The net spin moments per atom shown below were computed for 16 crystals of space group R-3m using r2SCAN+rVV10 in VASP 6.6.1. The structures used here had previously been relaxed with PBE. The mean atomic mass listed in the table follows from the formula alone and was not computed.

```
crystal    mean atomic mass (u)  net moment per atom (μB)
Mn3Ni3Ge2                    61                     0.986
NiO                          37                     0.000
Na2Ti3Cl8                    36                     0.462
FeNi                         57                     1.764
Fe3Ru3S8                     52                     0.506
YbMnO2                       65                     1.250
MoSn3S8                      59                     0.167
Mn3Fe3Ge2                    60                     1.831
FeCo2Ni                      58                     1.775
InCuF4                       42                     0.020
BaMnO2                       56                     1.250
AlCo                         43                     0.844
FePd                         81                     1.663
GaCuF4                       35                     0.017
FeCo                         57                     2.296
FeO                          36                     0.000
```

A higher mean atomic mass generally goes along with a larger net spin moment per atom in this set. Among the departures from this tendency is YbMnO2. Its mean atomic mass of 65 u exceeds the 57 u of FeCo, whereas its net spin moment per atom (1.250 μB) is smaller than the 2.296 μB found for FeCo.

Mn3Ni3Ge2 and FeNi form one more exception. The mean atomic mass is higher for Mn3Ni3Ge2 (61 u) than for FeNi (57 u), whereas the net spin moment per atom of Mn3Ni3Ge2 is smaller, with 0.986 μB against 1.764 μB for FeNi. The 3 crystals that contain cobalt have a mean net spin moment per atom of 1.638 μB, compared with 0.763 μB for the rest.